This table holds calculated minimum direct gap, ionisation energy, mean nearest-neighbour distance and electron affinity for 19 films that contain antimony. The calculations used PBEsol as implemented in VASP 6.6.1.

```json
[
  {"crystal": "K3Sb(0001)", "crystal structure": "P6_3/mmc", "film": "10.7 Å", "minimum direct gap (eV)": 0.60, "ionisation energy (eV)": 2.39, "mean nearest-neighbour distance (Å)": 3.526, "electron affinity (eV)": 1.8},
  {"crystal": "LaSb(110)", "crystal structure": "rock salt", "film": "4.6 Å", "minimum direct gap (eV)": 0.79, "ionisation energy (eV)": 3.95, "mean nearest-neighbour distance (Å)": 3.065, "electron affinity (eV)": 3.2},
  {"crystal": "BaCd2Sb2(10-11)", "crystal structure": "–", "film": "7 Å, Ba at the surface", "minimum direct gap (eV)": 0.83, "ionisation energy (eV)": 3.78, "mean nearest-neighbour distance (Å)": 2.920, "electron affinity (eV)": 3.2},
  {"crystal": "InSb(11-20)", "crystal structure": "wurtzite", "film": "4.6 Å", "minimum direct gap (eV)": 1.32, "ionisation energy (eV)": 5.01, "mean nearest-neighbour distance (Å)": 2.776, "electron affinity (eV)": 3.7},
  {"crystal": "GaInSb2(11-20)", "crystal structure": "–", "film": "9 Å, Sb at the surface", "minimum direct gap (eV)": 1.11, "ionisation energy (eV)": 4.78, "mean nearest-neighbour distance (Å)": 2.682, "electron affinity (eV)": 3.9},
  {"crystal": "Al4InSb5(11-20)", "crystal structure": "R3m", "film": "8.8 Å", "minimum direct gap (eV)": 1.08, "ionisation energy (eV)": 4.84, "mean nearest-neighbour distance (Å)": 2.677, "electron affinity (eV)": 4.2},
  {"crystal": "InAlSb2(11-20)", "crystal structure": "R3m", "film": "4.5 Å", "minimum direct gap (eV)": 1.35, "ionisation energy (eV)": 4.99, "mean nearest-neighbour distance (Å)": 2.674, "electron affinity (eV)": 3.8},
  {"crystal": "AlIn2Sb2As(010)", "crystal structure": "Imm2", "film": "6.6 Å", "minimum direct gap (eV)": 0.58, "ionisation energy (eV)": 4.78, "mean nearest-neighbour distance (Å)": 2.665, "electron affinity (eV)": 4.6},
  {"crystal": "Ga2BiSb(110)", "crystal structure": "–", "film": "9 Å, Bi at the surface", "minimum direct gap (eV)": 0.74, "ionisation energy (eV)": 4.07, "mean nearest-neighbour distance (Å)": 2.653, "electron affinity (eV)": 3.8},
  {"crystal": "K3SbS4(001)", "crystal structure": "I-43m", "film": "7.7 Å", "minimum direct gap (eV)": 2.26, "ionisation energy (eV)": 5.85, "mean nearest-neighbour distance (Å)": 2.639, "electron affinity (eV)": 3.6},
  {"crystal": "GaSb(10-10)", "crystal structure": "wurtzite", "film": "11.2 Å", "minimum direct gap (eV)": 0.60, "ionisation energy (eV)": 4.48, "mean nearest-neighbour distance (Å)": 2.619, "electron affinity (eV)": 4.1},
  {"crystal": "Al2Ga3Sb5(11-20)", "crystal structure": "R3m", "film": "4.3 Å", "minimum direct gap (eV)": 1.29, "ionisation energy (eV)": 4.95, "mean nearest-neighbour distance (Å)": 2.613, "electron affinity (eV)": 3.8},
  {"crystal": "In3SbP2(100)", "crystal structure": "I-4m2", "film": "10.8 Å", "minimum direct gap (eV)": 0.55, "ionisation energy (eV)": 4.68, "mean nearest-neighbour distance (Å)": 2.585, "electron affinity (eV)": 4.1},
  {"crystal": "AlIn2SbAs2(11-20)", "crystal structure": "P3m1", "film": "8.6 Å", "minimum direct gap (eV)": 1.03, "ionisation energy (eV)": 4.95, "mean nearest-neighbour distance (Å)": 2.573, "electron affinity (eV)": 4.0},
  {"crystal": "Al4InSb4P(100)", "crystal structure": "I-4", "film": "14.4 Å", "minimum direct gap (eV)": 0.61, "ionisation energy (eV)": 4.95, "mean nearest-neighbour distance (Å)": 2.570, "electron affinity (eV)": 4.4},
  {"crystal": "AlGaSbAs(11-20)", "crystal structure": "P3m1", "film": "6.2 Å", "minimum direct gap (eV)": 0.83, "ionisation energy (eV)": 5.07, "mean nearest-neighbour distance (Å)": 2.488, "electron affinity (eV)": 4.7},
  {"crystal": "Ga3SbAs2(100)", "crystal structure": "I-4m2", "film": "8.2 Å", "minimum direct gap (eV)": 0.63, "ionisation energy (eV)": 4.68, "mean nearest-neighbour distance (Å)": 2.477, "electron affinity (eV)": 4.0},
  {"crystal": "InBSbP(11-20)", "crystal structure": "P3m1", "film": "7.8 Å", "minimum direct gap (eV)": 0.96, "ionisation energy (eV)": 4.75, "mean nearest-neighbour distance (Å)": 2.147, "electron affinity (eV)": 4.0},
  {"crystal": "BSbO4(100)", "crystal structure": "I-4", "film": "4.8 Å", "minimum direct gap (eV)": 3.35, "ionisation energy (eV)": 6.34, "mean nearest-neighbour distance (Å)": 1.503, "electron affinity (eV)": 3.0}
]
```

A larger minimum direct gap mostly goes with a higher ionisation energy in this table. Compare BaCd2Sb2(10-11) and AlIn2Sb2As(010): minimum direct gap 0.83 eV against 0.58 eV, ionisation energy 3.78 eV against 4.78 eV. Despite the larger minimum direct gap, BaCd2Sb2(10-11) has the lower ionisation energy. BSbO4(100) has the highest ionisation energy in the table (6.34 eV), and K3Sb(0001) has the lowest ionisation energy (2.39 eV). Similar minimum direct gap, different ionisation energy: K3Sb(0001) with 0.60 eV and 2.39 eV, Al4InSb4P(100) with 0.61 eV and 4.95 eV.